## Table of calculated band gap and electron affinity: films that contain oxygen

Listed below are the band gap and electron affinity of 12 films that contain oxygen, as calculated with revPBE in SIESTA.

<table>
<tr><th>crystal</th><th>crystal structure</th><th>film</th><th>band gap (eV)</th><th>electron affinity (eV)</th></tr>
<tr><td>TiSnO4(010)</td><td>–</td><td>10 Å, O at the surface</td><td>1.36</td><td>5.625</td></tr>
<tr><td>Ta2O5(010)</td><td>Pmmn</td><td>6.6 Å</td><td>1.79</td><td>3.406</td></tr>
<tr><td>TiO2(001)</td><td>rutile</td><td>4.4 Å</td><td>1.30</td><td>3.788</td></tr>
<tr><td>Nb2O5(100)</td><td>C2/m</td><td>12.9 Å</td><td>1.38</td><td>4.146</td></tr>
<tr><td>Ag6SO2(111)</td><td>–</td><td>8 Å, S at the surface</td><td>0.94</td><td>4.457</td></tr>
<tr><td>Ag6SeO2(111)</td><td>–</td><td>8 Å, Se at the surface</td><td>0.88</td><td>4.356</td></tr>
<tr><td>NaBiO2(001)</td><td>C2/c</td><td>9.6 Å</td><td>1.75</td><td>2.439</td></tr>
<tr><td>In2O3(0001)</td><td>R-3c</td><td>4.9 Å</td><td>1.27</td><td>4.347</td></tr>
<tr><td>HfO2(001)</td><td>rutile</td><td>6.4 Å</td><td>4.30</td><td>1.886</td></tr>
<tr><td>HfGeO4(10-10)</td><td>P6_3mc</td><td>5.2 Å</td><td>1.24</td><td>4.198</td></tr>
<tr><td>Ag2O(111)</td><td>–</td><td>8 Å, O at the surface</td><td>0.67</td><td>4.555</td></tr>
<tr><td>YTaO4(100)</td><td>I-4m2</td><td>6.0 Å</td><td>1.69</td><td>3.550</td></tr>
</table>

Crystals with a larger band gap tend to have a smaller electron affinity. One deviation is seen for TiSnO4(010) compared with Ag6SeO2(111): the band gap is larger for TiSnO4(010) (1.36 eV) than for Ag6SeO2(111) (0.88 eV), whereas the electron affinity of TiSnO4(010) (5.625 eV) is larger than that of Ag6SeO2(111) (4.356 eV).